Computed bulk modulus and volume per atom of selected crystals of space group C2

For 13 crystals of space group C2, the bulk modulus and volume per atom were calculated in UPET with PET-MAD-S 1.6. The results are tabulated here. The mean atomic mass requires no calculation beyond the formula.

| crystal | bulk modulus (GPa) | volume per atom (Å³) | mean atomic mass (u) |
|---|---|---|---|
| Ga2In4Sb3As2P | 51.5 | 28.900 | 95 |
| Al3Ga2InSb4P2 | 56.7 | 26.871 | 74 |
| Al3InCd2Se8 | 36.1 | 26.696 | 75 |
| In2Cu2TeSe2S | 57.2 | 24.967 | 84 |
| Al2GaIn2As5 | 62.5 | 24.922 | 73 |
| Rb3NaH4 | 13.6 | 23.310 | 35 |
| Al6SbAs2P3 | 68.4 | 22.691 | 44 |
| HfTiZn2Cu4Se8 | 65.8 | 22.423 | 78 |
| Al5As2P3 | 74.0 | 21.445 | 38 |
| Cu3AuSn4 | 83.7 | 19.783 | 108 |
| Ti2WMoSi4Ge4 | 154.7 | 14.378 | 65 |
| ScAlGa2In4N8 | 154.0 | 13.622 | 49 |
| Ge3Sn3N8 | 141.1 | 13.071 | 49 |

A higher bulk modulus mostly goes with a smaller volume per atom in this table. Al3Ga2InSb4P2 runs against this: its bulk modulus is higher than that of Rb3NaH4 (56.7 GPa against 13.6 GPa), yet its volume per atom is larger (26.871 Å³ against 23.310 Å³). Likewise, Ti2WMoSi4Ge4 has a higher bulk modulus than Ge3Sn3N8 (154.7 GPa, 141.1 GPa), and still its volume per atom of 14.378 Å³ is larger than the 13.071 Å³ found for Ge3Sn3N8. Of all entries, Ti2WMoSi4Ge4 shows the highest bulk modulus (154.7 GPa) and Rb3NaH4 the lowest bulk modulus (13.6 GPa).